# Calculated mean nearest-neighbour distance, effective hole mass and density for crystals that contain carbon

Values of mean nearest-neighbour distance, effective hole mass and density for 13 crystals that contain carbon. They were calculated in Quantum ESPRESSO with PBE. Unlike the other columns, the mean atomic mass is derived from the formula.

```
crystal           mean nearest-neighbour distance (Å)  hole mass (mₑ)  mean atomic mass (u)  density (g/cm³)
LiC (Immm)                                     1.7271             1.9                     9              1.3
Li2MgC2O6 (R-3)                                1.4903             4.8                    14              2.5
Na2LiC3N3O3 (Cm)                               1.4897             2.6                    15              1.8
TiC2O6 (C222)                                  1.4288             2.2                    19              2.7
Si3CO8 (C2/m)                                  1.6512             1.6                    19              3.9
Si3CO8 (P3)                                    1.5212             1.8                    19              2.3
TiSi4C5 (I-4m2)                                1.9129             0.6                    22              3.3
Si5GeC6 (P3m1)                                 1.9020             0.6                    24              3.7
Ge3C5 (P-43m)                                  1.7817             0.5                    35              5.6
Si5PbC6 (P31m)                                 1.9218             0.6                    35              5.0
Si2SnC3 (P3m1)                                 1.8364             0.5                    35              4.6
Ag2CO3 (C2/m)                                  1.6976             1.4                    46              5.4
KPbCO3F (P-6m2)                                1.8635             0.7                    46              4.4
```

There is a tendency here. Crystals with a larger effective hole mass usually have a smaller mean nearest-neighbour distance. Compare TiSi4C5 with Ge3C5. TiSi4C5 has the larger effective hole mass (0.6 mₑ against 0.5 mₑ), but its mean nearest-neighbour distance is larger (1.9129 Å against 1.7817 Å). Si5PbC6 and Si2SnC3 also break the trend. Si5PbC6 has the larger effective hole mass (0.6 mₑ against 0.5 mₑ), but its mean nearest-neighbour distance of 1.9218 Å is larger than the 1.8364 Å of Si2SnC3. Mean effective hole mass: 3.1 mₑ for the 3 crystals that contain lithium, 1.1 mₑ for the rest.